# Calculated Poisson's ratio, Debye temperature, Young's modulus and longitudinal speed of sound of crystals that contain arsenic

We calculate the Poisson's ratio, Debye temperature, Young's modulus and longitudinal speed of sound of 16 crystals that contain arsenic with PBEsol in the unnamed plane-wave code, and the following table reports the results.

| crystal | structure | Poisson's ratio | elastic Debye temperature (K) | Young's modulus (GPa) | longitudinal speed of sound (km/s) |
|---|---|---|---|---|---|
| K4CdAs2 | R-3m | 0.2886 | 170.3 | 20.11 | 3.147 |
| RbPb2AsBr2 | P-6m2 | 0.3069 | 152.7 | 35.03 | 2.772 |
| AlGa3Bi3As | Pmm2 | 0.2843 | 204.0 | 61.30 | 3.452 |
| Sr2ZnAsP | Cmc2_1 | 0.2460 | 291.4 | 75.93 | 4.463 |
| AlGa3Cd4As4S4 | R3m | 0.3055 | 282.9 | 76.09 | 4.605 |
| Al2Ga3Sb4As | Imm2 | 0.2589 | 276.9 | 80.04 | 4.431 |
| Al2SbAs | Pmm2 | 0.2720 | 322.0 | 84.48 | 5.135 |
| Al7Sb2As4P | R3m | 0.2705 | 356.5 | 92.06 | 5.548 |
| Al5SbAs2P2 | Imm2 | 0.2748 | 394.3 | 98.67 | 6.067 |
| Ga4In2As3P3 | P1 | 0.2607 | 331.3 | 101.57 | 5.004 |
| Ga4SbAsP2 | I-4 | 0.2429 | 348.6 | 109.29 | 5.122 |
| In6AsN5 | P31m | 0.3259 | 335.5 | 120.06 | 5.097 |
| Al2B4Sb2As3P | Cm | 0.2151 | 486.8 | 168.38 | 6.394 |
| AlGa2AsN2 | Imm2 | 0.2687 | 500.6 | 178.37 | 6.506 |
| Zr4AsN3 | Pm-3m | 0.2578 | 557.3 | 296.37 | 7.104 |
| Mo3AsP2 | P-62c | 0.2571 | 545.3 | 327.92 | 7.061 |

The Debye temperature and the longitudinal speed of sound largely move together: where the Debye temperature is higher, the longitudinal speed of sound is usually higher too. Compare In6AsN5 with Al2SbAs. The Debye temperature of In6AsN5 is higher (335.5 K against 322.0 K), while its longitudinal speed of sound is lower (5.097 km/s against 5.135 km/s). The Debye temperature spans a range from 152.7 K for RbPb2AsBr2 to 557.3 K for Zr4AsN3. Averaged over the 3 crystals that contain nitrogen, the Debye temperature is 464.5 K. For the rest of the table it is 320.2 K.